This table holds calculated shear modulus, elastic constant C11 and Debye temperature for 9 crystals of space group R-3m. The calculations were done in UPET 0.3.1 at the PET-OMat-S level. It should be remembered that not all of these crystals need be makeable. The calculations do not decide this, and some exist only on paper.

```
crystal      shear modulus (GPa)  C11 (GPa)  elastic Debye temperature (K)
Cs4NbBiBr12                    3         10                             78
CdPb3Se2S2                    17         69                            169
Cs4MnNi3F12                   23         77                            282
Cu2PI                         20        110                            223
Ni3Pb2                        36        148                            230
NiO                           90        292                            581
SrZrN2                       103        294                            564
Ta2Nb3N5                      67        376                            379
TaVC2                        181        522                            635
```

The Debye temperature ranges from 78 K for Cs4NbBiBr12 to 635 K for TaVC2. There is a tendency for the shear modulus to be higher when the Debye temperature is higher. Compare Cs4MnNi3F12 with Ni3Pb2. The Debye temperature of Cs4MnNi3F12 is higher (282 K against 230 K), while its shear modulus is lower (23 GPa against 36 GPa), contrary to the tendency.